Below are the product of resistivity and mean free path, mean nearest-neighbour distance and Drude plasma energy of 15 elemental crystals. They were calculated with r2SCAN. The program was VASP.

```
crystal,resistivity × mean free path (×10⁻¹⁶ Ω m²),mean nearest-neighbour distance (Å),Drude plasma energy (eV)
Ru (hcp),4.6,2.64,8.96
Nb (Fddd),5.4,2.74,7.75
Pt (fcc),3.6,2.79,8.80
Al (fcc),5.4,2.82,12.34
Ta (bcc),4.3,2.87,8.81
Ti (hcp),12.1,2.87,3.89
Ag (hcp),8.5,2.90,9.21
Ti (fcc),5.9,2.91,5.66
Nb (fcc),5.0,2.99,7.98
In (Cmcm),7.4,3.27,10.22
Pb (fcc),8.2,3.53,9.49
La (bcc),7.0,3.69,5.05
Na (bcc),14.5,3.69,6.04
La (P6_3/mmc),11.8,3.72,4.02
Na (fcc),14.1,3.74,6.14
```

The largest product of resistivity and mean free path belongs to Na (bcc). The smallest product of resistivity and mean free path belongs to Pt. Where the mean nearest-neighbour distance is larger, the product of resistivity and mean free path is usually larger too.

La (bcc) and Ti (hcp) form an exception. La (bcc) has the larger mean nearest-neighbour distance of the two, with 3.69 Å against 2.87 Å. Its product of resistivity and mean free path, however, is smaller, with 7.0 ×10⁻¹⁶ Ω m² against 12.1 ×10⁻¹⁶ Ω m². Compare Ti (hcp) with Ti (fcc). Their mean nearest-neighbour distance is close, at 2.87 Å and 2.91 Å. Their product of resistivity and mean free path is clearly different, at 12.1 ×10⁻¹⁶ Ω m² and 5.9 ×10⁻¹⁶ Ω m².